## Calculated surface energy and mean nearest-neighbour distance of films with (010) faces

The following table gives calculated values of surface energy and mean nearest-neighbour distance for 10 films with (010) faces. The calculations were carried out in SevenNet 0.13.0 at the SevenNet-0 level.

| crystal | crystal structure | film | surface energy (J/m²) | mean nearest-neighbour distance (Å) |
|---|---|---|---|---|
| LiYO2(010) | P2_1/c | 12.2 Å | 1.246 | 1.990 |
| FeCoNi(010) | Imm2 | 8.8 Å | 2.061 | 2.450 |
| ZrHfO4(010) | Pc | 5.3 Å | 0.962 | 2.014 |
| HfTi2CN2(010) | Imm2 | 8.7 Å | 1.510 | 2.085 |
| TaNbAl6(010) | C2/m | 3.8 Å | 1.778 | 2.758 |
| CoRhAs(010) | Pnma | 5.7 Å | 1.439 | 2.367 |
| MgZn3O4(010) | Amm2 | 7.9 Å | 2.419 | 1.941 |
| Pd3P(010) | Pnma | 3.7 Å | 1.177 | 2.332 |
| NiPtGe2(010) | Pmc2_1 | 12.1 Å | 1.187 | 2.424 |
| TiGe2(010) | Fddd | 8.5 Å | 0.774 | 2.640 |

In the present set, the mean nearest-neighbour distance varies without any clear dependence on the surface energy. The surface energy of MgZn3O4(010), 2.419 J/m², is the highest in the set, whereas that of TiGe2(010), 0.774 J/m², is the lowest.